## Band gaps computed for a set of crystals of space group Cc

This table holds the band gaps for 15 crystals of space group Cc. None of it is measured: the numbers were computed with mBJ, using VASP 6.6.1. Before these calculations, all structures had been relaxed with r2SCAN. The mean atomic mass column is taken from the formula, not from any of the runs.

```
crystal      mean atomic mass (u)  band gap (eV)
SiGeO4                       27.5           7.17
Si3GeC2                      30.2           0.88
SnSiO4                       35.1           5.39
Al2TeSeS                     58.5           3.17
AlGaTeSeS                    67.1           2.62
ZnSnAsP                      72.5           1.13
AgHgPS3                      72.6           1.77
Ga2TeSeS                     75.6           2.61
AgHgAsS3                     79.9           1.78
Al2GaSb3                     81.5           1.23
CdSnAsP                      84.3           0.74
MgAg2SnTe3S                  96.7           0.57
AgHgBiS3                    102.3           1.70
CdAg2SnTe3S                 107.7           0.43
GaIn2Sb3                    110.8           0.41
```

The largest band gap belongs to SiGeO4, with 7.17 eV, and the smallest band gap to GaIn2Sb3, with 0.41 eV. The mean atomic mass and the band gap mostly move in opposite directions here, with a few crystals out of step.

For Ga2TeSeS and Si3GeC2 the rule breaks down. The mean atomic mass is 75.6 u for Ga2TeSeS and 30.2 u for Si3GeC2, while the band gap is 2.61 eV for Ga2TeSeS and 0.88 eV for Si3GeC2, so the band gap of Ga2TeSeS is larger. AgHgAsS3 and ZnSnAsP are another exception: AgHgAsS3 has the higher mean atomic mass (79.9 u against 72.5 u), yet its band gap is larger (1.78 eV against 1.13 eV). Split the table in two: the 3 crystals that contain silicon average 4.48 eV in band gap, and the rest average 1.51 eV.